Density, Young's modulus, formation energy and mean nearest-neighbour distance of crystals of space group C2/m

Here we look at 11 crystals of space group C2/m. For each of them the table gives the density, Young's modulus, formation energy and mean nearest-neighbour distance, calculated with PET-OMAD-S in UPET.

```json
[
  {"crystal": "HfNb2C3", "density (g/cm³)": 9.7, "Young's modulus (GPa)": 386.1, "formation energy (eV/atom)": -0.787, "mean nearest-neighbour distance (Å)": 2.23},
  {"crystal": "Hf4Ti3N7", "density (g/cm³)": 10.7, "Young's modulus (GPa)": 384.2, "formation energy (eV/atom)": -1.931, "mean nearest-neighbour distance (Å)": 2.15},
  {"crystal": "Zr3Ti4N7", "density (g/cm³)": 6.4, "Young's modulus (GPa)": 349.2, "formation energy (eV/atom)": -1.914, "mean nearest-neighbour distance (Å)": 2.14},
  {"crystal": "Zr5HfN6", "density (g/cm³)": 8.5, "Young's modulus (GPa)": 347.2, "formation energy (eV/atom)": -1.972, "mean nearest-neighbour distance (Å)": 2.26},
  {"crystal": "Sc4AlInN6", "density (g/cm³)": 5.1, "Young's modulus (GPa)": 324.2, "formation energy (eV/atom)": -1.524, "mean nearest-neighbour distance (Å)": 2.16},
  {"crystal": "NbW6", "density (g/cm³)": 17.8, "Young's modulus (GPa)": 284.1, "formation energy (eV/atom)": -0.020, "mean nearest-neighbour distance (Å)": 2.72},
  {"crystal": "Sc3Ga2InN6", "density (g/cm³)": 6.0, "Young's modulus (GPa)": 250.0, "formation energy (eV/atom)": -1.034, "mean nearest-neighbour distance (Å)": 2.17},
  {"crystal": "TiAl4Mo", "density (g/cm³)": 4.6, "Young's modulus (GPa)": 195.6, "formation energy (eV/atom)": -0.322, "mean nearest-neighbour distance (Å)": 2.63},
  {"crystal": "CaLaCu4Ge4", "density (g/cm³)": 7.0, "Young's modulus (GPa)": 107.7, "formation energy (eV/atom)": -0.502, "mean nearest-neighbour distance (Å)": 2.57},
  {"crystal": "Mg5Te3Se2", "density (g/cm³)": 4.7, "Young's modulus (GPa)": 84.8, "formation energy (eV/atom)": -0.983, "mean nearest-neighbour distance (Å)": 2.77},
  {"crystal": "Ge5Sn2S7", "density (g/cm³)": 4.8, "Young's modulus (GPa)": 73.0, "formation energy (eV/atom)": -0.321, "mean nearest-neighbour distance (Å)": 2.61}
]
```

If we compare the mean nearest-neighbour distance with the Young's modulus, we see a general tendency for a larger mean nearest-neighbour distance to come with a lower Young's modulus. We should not read too much into this tendency. For NbW6 the mean nearest-neighbour distance is 2.72 Å and for CaLaCu4Ge4 it is 2.57 Å, so NbW6 has the larger mean nearest-neighbour distance. Its Young's modulus, however, is higher, at 284.1 GPa against 107.7 GPa.